### Data for crystals of three elements: density and mean nearest-neighbour distance

The table lists the density and mean nearest-neighbour distance of 9 crystals of three elements, calculated with SevenNet-l3i5 in SevenNet 0.13.0. Unlike the other columns, the mean atomic mass requires no calculation beyond the formula.

| crystal | structure | mean atomic mass (u) | density (g/cm³) | mean nearest-neighbour distance (Å) |
|---|---|---|---|---|
| ZrHf3O8 | P-42m | 62.89 | 9.18 | 2.062 |
| HfTiO4 | P4/mmm | 48.39 | 7.88 | 2.136 |
| Zr5CuSb3 | P6_3/mcm | 98.33 | 7.77 | 2.841 |
| Zr4CN3 | Cmmm | 52.37 | 6.95 | 2.316 |
| La2ZnO4 | I4/mmm | 58.17 | 6.84 | 2.147 |
| GaIn3N4 | Cm | 58.78 | 6.55 | 2.063 |
| La2NiSi3 | P-6m2 | 70.13 | 5.53 | 2.634 |
| V4CN3 | P3m1 | 32.23 | 4.87 | 1.885 |
| MgTi2O4 | spinel | 26.29 | 3.92 | 1.999 |

The table shows a broad positive relation between mean nearest-neighbour distance and mean atomic mass: a larger mean nearest-neighbour distance usually accompanies a higher mean atomic mass. A deviation: Zr4CN3 has mean nearest-neighbour distance 2.316 Å and mean atomic mass 52.37 u, while ZrHf3O8 has mean nearest-neighbour distance 2.062 Å and mean atomic mass 62.89 u. Although the mean nearest-neighbour distance of Zr4CN3 is larger, its mean atomic mass is lower. Zr5CuSb3 has the largest mean nearest-neighbour distance in the table, 2.841 Å. The smallest is that of V4CN3, 1.885 Å.